### Crystals of space group C222 that contain germanium: lattice parameter c and mean nearest-neighbour distance

Below are 9 crystals of space group C222 that contain germanium. Their lattice parameter c and mean nearest-neighbour distance were calculated with PBE. The program was Quantum ESPRESSO. The column with the mean atomic mass needs no calculation. The formula determines it.

| crystal | c (Å) | mean nearest-neighbour distance (Å) | mean atomic mass (u) |
|---|---|---|---|
| Si2GeO6 | 5.693 | 1.64 | 24.98 |
| Ti2GeO6 | 6.218 | 1.78 | 29.37 |
| Zr2GeO6 | 6.575 | 1.85 | 39.01 |
| Hf2GeO6 | 6.551 | 1.84 | 58.40 |
| Ti2NbGe6 | 6.819 | 2.68 | 69.38 |
| TiV2WGe8 | 4.930 | 2.59 | 76.22 |
| Zr2NbGe6 | 7.000 | 2.74 | 79.01 |
| NbMo2Ge6 | 6.771 | 2.65 | 80.07 |
| Ta2NbGe6 | 6.813 | 2.68 | 98.95 |

The mean nearest-neighbour distance and the lattice parameter c tend to rise together. There may be exceptions. Compare TiV2WGe8 with Ti2GeO6. TiV2WGe8 has a mean nearest-neighbour distance of 2.59 Å, Ti2GeO6 one of 1.78 Å. Still, TiV2WGe8 has a smaller lattice parameter c, with 4.930 Å against 6.218 Å. Take the 4 crystals that contain niobium. Their lattice parameters c average 6.851 Å. The remaining crystals average 5.993 Å. Zr2NbGe6 has the largest lattice parameter c, with 7.000 Å. TiV2WGe8 has the smallest, with 4.930 Å.